# Calculated transverse speed of sound and lattice parameter a of crystals of space group F-43m that contain oxygen

This memo reports the transverse speed of sound and lattice parameter a of 11 crystals of space group F-43m that contain oxygen. All values were calculated with MACE-MPA-0 using MACE.

| crystal | transverse speed of sound (km/s) | a (Å) |
|---|---|---|
| BaPbSO6 | 1.65 | 8.45 |
| MgZnRh4O8 | 2.51 | 8.66 |
| HfZn4SnO8 | 2.67 | 8.77 |
| MgIn4CdO8 | 2.85 | 9.19 |
| BaSrZnTeO6 | 2.86 | 8.19 |
| AlCo4SiO8 | 3.31 | 8.26 |
| BaNaTiBiO6 | 3.48 | 8.22 |
| BaSrHfGeO6 | 3.69 | 8.06 |
| Al4CdCuO8 | 3.78 | 8.33 |
| SiGeO4 | 4.22 | 7.72 |
| Al4CoCuO8 | 4.22 | 8.19 |

Separating the 3 crystals that contain aluminium from the rest gives mean transverse speeds of sound of 3.77 km/s and 2.99 km/s, respectively. The transverse speed of sound tends to decrease as the lattice parameter a increases. Crystals whose lattice parameter a is larger mostly show a lower transverse speed of sound. This does not hold for Al4CdCuO8 and BaSrZnTeO6. The lattice parameter a is 8.33 Å for Al4CdCuO8 and 8.19 Å for BaSrZnTeO6, whereas the transverse speed of sound is 3.78 km/s for Al4CdCuO8 and 2.86 km/s for BaSrZnTeO6, so that the transverse speed of sound of Al4CdCuO8 is higher.